This table lists the distance to the site's neighbours and maximum gap near the Fermi level of 9 caesium-doped crystals that contain oxygen. All values were calculated with r2SCAN in the unnamed plane-wave code.

```
crystal     crystal structure                      defect  mean distance to neighbours (Å)  max. gap near the Fermi level (eV)
RbCOF3                 P2_1/c  Cs-doped, cell of 48 atoms                            3.285                               7.110
K2Ge2Pb2O7                P-3  Cs-doped, cell of 39 atoms                            3.082                               3.567
Ba2ZrO4                I4/mmm  Cs-doped, cell of 35 atoms                            3.062                               3.613
Ba4Zr3O10              I4/mmm  Cs-doped, cell of 34 atoms                            2.988                               3.463
BaWO4                  I4_1/a  Cs-doped, cell of 24 atoms                            2.954                               5.049
BaTiO3                   Amm2  Cs-doped, cell of 40 atoms                            2.942                               2.806
Ba5Ta4O15               P-3m1  Cs-doped, cell of 24 atoms                            2.920                               3.490
K3TaO8                  I-42m  Cs-doped, cell of 24 atoms                            2.892                               3.937
BaY2O4                 spinel  Cs-doped, cell of 56 atoms                            2.664                               3.840
```

Knowing the distance to the site's neighbours of a crystal in this table does not tell you much about its maximum gap near the Fermi level. The largest distance to the site's neighbours belongs to Cs-doped RbCOF3 (3.285 Å). The smallest distance to the site's neighbours belongs to Cs-doped BaY2O4 (2.664 Å). Here is a pair with almost the same distance to the site's neighbours: Cs-doped BaWO4 at 2.954 Å, Cs-doped BaTiO3 at 2.942 Å. The maximum gap near the Fermi level tells them apart. It is 5.049 eV for Cs-doped BaWO4 and 2.806 eV for Cs-doped BaTiO3. The mean distance to the site's neighbours is 2.922 Å for the 6 crystals that contain barium. It is 3.086 Å for all the others.